**Computed band gaps of crystals that contain oxygen**

Listed here are 16 crystals that contain oxygen with their band gaps. These are calculated values, obtained with revTPSS in VASP, not measurements. The crystal structures were relaxed beforehand with PBE, a different method from the one used for the values here. The mean atomic mass is given from the formula of each crystal. No calculation of the structure enters it.

| crystal | structure | mean atomic mass (u) | band gap (eV) |
|---|---|---|---|
| WO2 | P2_1/c | 71.95 | 0.00 |
| MgCuW2O8 | P2 | 48.63 | 0.00 |
| ZrNbPb2O6 | P4/mmm | 69.45 | 0.00 |
| VMoO5 | I4mm | 32.41 | 0.00 |
| ZnCdO2 | P4/mmm | 52.45 | 0.00 |
| TiWO5 | I4mm | 44.53 | 0.78 |
| Nb2O5 | Pmm2 | 37.97 | 1.42 |
| LiNO2 | Imm2 | 13.24 | 2.42 |
| HfTi3O8 | Cm | 37.51 | 2.43 |
| Ba2HfTiO6 | Fm-3m | 59.70 | 2.44 |
| NbSbO4 | Pnna | 46.44 | 2.63 |
| Sb2O3 | Fdd2 | 58.30 | 3.60 |
| TiSiO4 | P2 | 23.32 | 3.97 |
| LuYO3 | P3m1 | 62.37 | 4.21 |
| HfO2 | Pca2_1 | 70.16 | 4.39 |
| HfO2 | P4_2/nmc | 70.16 | 4.70 |

A similar band gap does not guarantee a similar mean atomic mass. For LiNO2 and Ba2HfTiO6 the band gap is 2.42 eV and 2.44 eV, while the mean atomic mass is 13.24 u and 59.70 u. No clear connection between the band gap and the mean atomic mass can be seen in these data. For the 3 crystals that contain tungsten, the mean band gap comes to 0.26 eV. The remaining crystals give a mean of 2.48 eV.